### Work function and density of states near the Fermi level of films that contain aluminium

Below are 10 films that contain aluminium. The work function and density of states near the Fermi level shown for them are PBEsol+D3(BJ) results from GPAW. The geometries were fixed in advance. They had been relaxed with PBEsol.

| crystal | crystal structure | film | work function (eV) | DOS within 0.2 eV of the Fermi level (states/eV per atom) |
|---|---|---|---|---|
| BaAl4(100) | I4/mmm | 6.8 Å | 3.68 | 0.6 |
| SrAlGe(11-20) | – | 11 Å, Al at the surface | 3.79 | 0.5 |
| Sr5Al3Ga2Ge5(11-20) | – | 11 Å, Ga at the surface | 3.81 | 0.5 |
| Mg4AlSb(11-20) | R-3m | 7.0 Å | 3.95 | 0.5 |
| Al2Cu(110) | antifluorite | 6.1 Å | 4.45 | 0.4 |
| Al2BiSb(110) | – | 8 Å, Bi at the surface | 4.51 | 0.4 |
| AlGaAu(110) | half-Heusler | 4.3 Å | 4.54 | 0.5 |
| Al5Cu4Ag(010) | Cm | 6.1 Å | 4.66 | 0.3 |
| AlSb(110) | – | 8 Å, Sb at the surface | 4.89 | 0.4 |
| Al2SbAs(110) | – | 8 Å, As at the surface | 4.90 | 0.3 |

Al2SbAs(110) has the largest work function here, 4.90 eV. BaAl4(100) has the smallest, 3.68 eV. Put the density of states near the Fermi level next to the work function. Where the density of states near the Fermi level is higher, the work function is mostly smaller. AlGaAu(110) and Al2Cu(110) break the pattern. The density of states near the Fermi level of AlGaAu(110) is higher: 0.5 states/eV per atom against 0.4 states/eV per atom. But its work function is larger: 4.54 eV against 4.45 eV. Now split the table. 4 crystals contain antimony. Their mean work function is 4.56 eV. The others average 4.16 eV.